For 17 crystals that contain boron, the table gives the formation energy, mean nearest-neighbour distance and density as calculated with r2SCAN using the unnamed code. The column of mean atomic mass is taken from the formula of each crystal.

| crystal | mean atomic mass (u) | formation energy (eV/atom) | mean nearest-neighbour distance (Å) | density (g/cm³) |
|---|---|---|---|---|
| BP (rock salt) | 21 | 0.7210 | 2.16 | 3.4 |
| BN (wurtzite) | 12 | -1.3012 | 1.56 | 3.5 |
| AlInBSb3 (Cm) | 86 | 0.0674 | 2.45 | 5.3 |
| Al7BN8 (P3m1) | 19 | -1.4787 | 1.79 | 3.3 |
| ZrTi3B8 (P6/mmm) | 27 | -1.0744 | 1.96 | 4.9 |
| Al2InB3SbAs5 (Cm) | 58 | -0.0075 | 2.21 | 4.9 |
| BaInBO3F2 (P-62c) | 44 | -2.9326 | 1.84 | 5.4 |
| AlIn3B2Sb6 (C222) | 94 | 0.1193 | 2.50 | 5.6 |
| Fe4NiPd3B8 (Cm) | 43 | -0.0771 | 1.97 | 8.2 |
| RuB2 (Pmmn) | 41 | -0.3128 | 1.93 | 7.6 |
| Al3In2BN6 (P3m1) | 34 | -0.7123 | 1.86 | 4.9 |
| GaInB6P4N4 (Cm) | 27 | -0.1216 | 1.68 | 3.8 |
| GaBP2 (P-4m2) | 36 | -0.2723 | 2.11 | 3.8 |
| Ag2B (Pnnm) | 76 | 0.8243 | 2.23 | 8.2 |
| BAs (NiAs type) | 43 | 1.0446 | 2.32 | 5.7 |
| GaB6P7 (R3m) | 25 | -0.3588 | 1.99 | 3.3 |
| GaAg2BTeSe3 (P1) | 83 | -0.2672 | 2.30 | 5.9 |

For AlInBSb3 and BaInBO3F2, the density is close, at 5.3 g/cm³ and 5.4 g/cm³. The mean atomic mass, at 86 u and 44 u, is not. In most cases, a crystal with a higher density also has a higher mean atomic mass. Compared with AlInBSb3, Fe4NiPd3B8 has the higher density (8.2 g/cm³ against 5.3 g/cm³) and still the lower mean atomic mass (43 u against 86 u). AlInBSb3 has heavier atoms than Fe4NiPd3B8 and is still less dense. This follows from its larger volume per atom, 26.91 Å³ against 8.66 Å³, with density being mean atomic mass over volume per atom. Crystals that contain phosphorus, 4 in number, average 3.6 g/cm³ in density. The remaining ones average 5.6 g/cm³.